Here are 7 films that contain antimony. The net spin moment per atom and density of states near the Fermi level in each row come from PBEsol calculations run in Quantum ESPRESSO.

| crystal | crystal structure | film | net moment per atom (μB) | DOS within 0.2 eV of the Fermi level (states/eV per atom) |
|---|---|---|---|---|
| VGaSb(0001) | P3_112 | 11.6 Å | 0.207 | 0.8 |
| CrPtSb2(10-10) | P-3m1 | 10.7 Å | 0.804 | 0.5 |
| MnSiSb2(11-20) | P3m1 | 6.0 Å | 0.912 | 0.4 |
| NaFe2Sb2(100) | I4/mmm | 6.9 Å | 0.934 | 0.7 |
| MnNiSb(110) | half-Heusler | 8.2 Å | 1.333 | 0.4 |
| MnSb(11-20) | NiAs type | 4.0 Å | 1.457 | 0.7 |
| CrSb(10-10) | NiAs type | 6.8 Å | 1.495 | 0.6 |

The net spin moment per atom and the density of states near the Fermi level vary here without any clear connection. The net spin moment per atom ranges from 0.207 μB for VGaSb(0001) up to 1.495 μB for CrSb(10-10).